The following table gives calculated values of the Drude plasma energy, mean nearest-neighbour distance and product of resistivity and mean free path for 6 crystals of space group Immm that contain boron. All calculations were carried out with PBEsol in GPAW.

| crystal | Drude plasma energy (eV) | mean nearest-neighbour distance (Å) | resistivity × mean free path (×10⁻¹⁶ Ω m²) |
|---|---|---|---|
| ScHfB4 | 5.39 | 2.04 | 12.670 |
| LuTiB4 | 5.13 | 2.02 | 12.239 |
| ZrNbB4 | 6.64 | 2.02 | 9.626 |
| HfNbB4 | 6.64 | 2.01 | 9.578 |
| CrMoB4 | 5.30 | 1.93 | 8.147 |
| NbVB4 | 6.20 | 1.95 | 7.065 |

The values of the mean nearest-neighbour distance spanned the range between CrMoB4, with 1.93 Å, and ScHfB4, with 2.04 Å. In most cases, a crystal with a larger mean nearest-neighbour distance than another also had a larger product of resistivity and mean free path. This did not hold for NbVB4 and CrMoB4. The mean nearest-neighbour distance of NbVB4 was larger (1.95 Å against 1.93 Å), while its product of resistivity and mean free path was smaller (7.065 ×10⁻¹⁶ Ω m² against 8.147 ×10⁻¹⁶ Ω m²).